## Calculated formation energy, band gap and mean nearest-neighbour distance for crystals that contain magnesium

This entry recorded the formation energy, band gap and mean nearest-neighbour distance of 19 crystals that contain magnesium. All values were calculated at the LDA level with SIESTA. Calculations with LDA usually underestimate band gaps compared with measurement, so the values here were expected to be too small.

| crystal | formation energy (eV/atom) | band gap (eV) | mean nearest-neighbour distance (Å) |
|---|---|---|---|
| MgZrO3 (R-3) | −3.517 | 4.52 | 2.028 |
| Mg4ZrGeO8 (I-4) | −2.840 | 3.03 | 1.882 |
| Mg2SiGeO6 (Cm) | −2.770 | 3.32 | 1.812 |
| MgSnO3 (I4/mcm) | −2.144 | 1.45 | 2.075 |
| Mg2Zn4GaIn3O12 (Pm) | −2.070 | 0.91 | 1.969 |
| Mg2ZnCdS4 (Pm) | −1.129 | 2.37 | 2.389 |
| CaMg2BiP (P3m1) | −0.753 | 0.65 | 2.736 |
| Mg2Zn2Te3S (Pmm2) | −0.658 | 1.18 | 2.528 |
| MgCd2TeSe2 (Cmc2_1) | −0.640 | 0.72 | 2.605 |
| KMgBi (P4/nmm) | −0.566 | 0.48 | 3.169 |
| MgCdHg3Se5 (Imm2) | −0.477 | 0.00 | 2.604 |
| MgAu2Sn2Pb (R3m) | −0.215 | 0.00 | 2.789 |
| Mg2AgSb (Heusler) | −0.152 | 0.00 | 2.970 |
| Mg2Bi (I4/mmm) | −0.074 | 0.00 | 3.186 |
| MgSnPb (Fmmm) | −0.054 | 0.00 | 3.053 |
| Mg2Ge3 (C2/m) | −0.027 | 0.00 | 2.849 |
| Na2Mg2TeC (Pmm2) | 0.074 | 0.00 | 2.475 |
| CaMg14Nb (P-6m2) | 0.092 | 0.00 | 3.022 |
| MgZn7Si4 (P-43m) | 0.169 | 0.00 | 2.496 |

A larger band gap mostly went together with a lower formation energy. Not every crystal followed this tendency. Mg2SiGeO6, with a band gap of 3.32 eV, had a larger band gap than Mg4ZrGeO8 (3.03 eV), yet its formation energy of −2.770 eV/atom was higher than the −2.840 eV/atom of Mg4ZrGeO8.